Crystals that contain iron and their Young's modulus and volume per atom

The numbers below are calculated, not measured. They give Young's modulus and volume per atom for 10 crystals that contain iron, from MACE-MPA-0 runs in MACE 0.3.16.

```
crystal,structure,Young's modulus (GPa),volume per atom (Å³)
Fe3CoB4,Pmn2_1,395.6,7.75
TiFeO3,R32,82.2,11.01
FeCoNi2,P4mm,209.7,11.21
FeCoNi,P3m1,173.6,11.31
Fe3CoNi3,Imm2,180.4,11.43
Fe14CoNi,Cmmm,242.3,11.83
Fe3W,Fm-3m,206.2,12.42
FeNi4Pt3,I4/mmm,236.6,13.09
Fe2Co3Pt3,Pmmm,250.7,13.25
FeNi2Sn3,Cmmm,150.8,17.53
```

There is no clear trend between Young's modulus and volume per atom in these crystals. Of these crystals, 6 contain cobalt. Their mean volume per atom is 11.13 Å³, against 13.51 Å³ for the rest.